Table of distance to the site's neighbours and substitution energy, phosphorus-doped crystals

For 7 phosphorus-doped crystals, the distance to the site's neighbours and substitution energy were calculated with PBEsol in VASP. The values are given below.

```
crystal,crystal structure,defect,mean distance to neighbours (Å),substitution energy (eV)
Ca3PbO,Pm-3m,"P-doped, cell of 35 atoms",2.6118,5.011
PbSe,rock salt,"P-doped, cell of 32 atoms",2.9271,1.789
Pb2SeS,R-3m,"P-doped, cell of 28 atoms",2.8929,1.395
Bi2Sb2Te3Se3,C2/m,"P-doped, cell of 30 atoms",2.6848,1.218
HgTe,zinc blende,"P-doped, cell of 32 atoms",2.4750,0.819
GeSnTeSe,R3m,"P-doped, cell of 28 atoms",2.5210,0.721
Si9Ge,Imm2,"P-doped, cell of 30 atoms",2.3347,0.228
```

Of all entries, the distance to the site's neighbours is largest for P-doped PbSe, at 2.9271 Å, and smallest for P-doped Si9Ge, at 2.3347 Å. A tendency is seen for the substitution energy to be higher in crystals whose distance to the site's neighbours is larger. Against the tendency, the substitution energy of P-doped Pb2SeS is lower than that of P-doped Ca3PbO (1.395 eV against 5.011 eV), although P-doped Pb2SeS has the larger distance to the site's neighbours (2.8929 Å against 2.6118 Å). Split by whether they contain lead, the crystals give mean distances to the site's neighbours of 2.8106 Å (3 crystals) and 2.5039 Å (the rest).